We calculated the density and volume per atom of 11 crystals that contain niobium. The method was PET-OMat-S, and the program was UPET. The mean atomic mass in the table comes from the formula alone. No calculation was needed for it.

```
crystal,structure,density (g/cm³),volume per atom (Å³),mean atomic mass (u)
TaNb,P2_1/m,12.422,18.3,136.93
Ta7NbC2N2,Pm,14.172,13.8,117.63
HfTa2NbN4,P-6m2,13.028,11.0,86.17
NbAlRhRu,P4mm,9.034,14.9,80.97
NbCr2,cubic Laves,7.784,14.0,65.63
ZrNb5N6,P-3m1,7.891,11.2,53.32
NbMnB,Fmmm,7.591,11.6,52.88
TaNb2V3N6,Pm,8.435,9.9,50.30
TiTaNb2O8,Cm,5.510,13.6,45.22
TaNb2VO10,Amm2,4.024,17.0,41.26
Li2NbBiO6,Amm2,4.423,15.5,41.18
```

The density of Ta7NbC2N2 is the highest in this set, at 14.172 g/cm³. At the other end, TaNb2VO10 has a density of 4.024 g/cm³. In this table, mean atomic mass and density mostly rise together. A few crystals may depart from this. The trend does not hold for NbCr2 and TaNb2V3N6. NbCr2 has a higher mean atomic mass than TaNb2V3N6 (65.63 u and 50.30 u). Its density of 7.784 g/cm³ is still lower than the 8.435 g/cm³ of TaNb2V3N6. NbCr2 has heavier atoms than TaNb2V3N6 but is still the less dense crystal. This follows entirely from the room its atoms take up. The volume per atom of NbCr2 is 14.0 Å³, while that of TaNb2V3N6 is 9.9 Å³.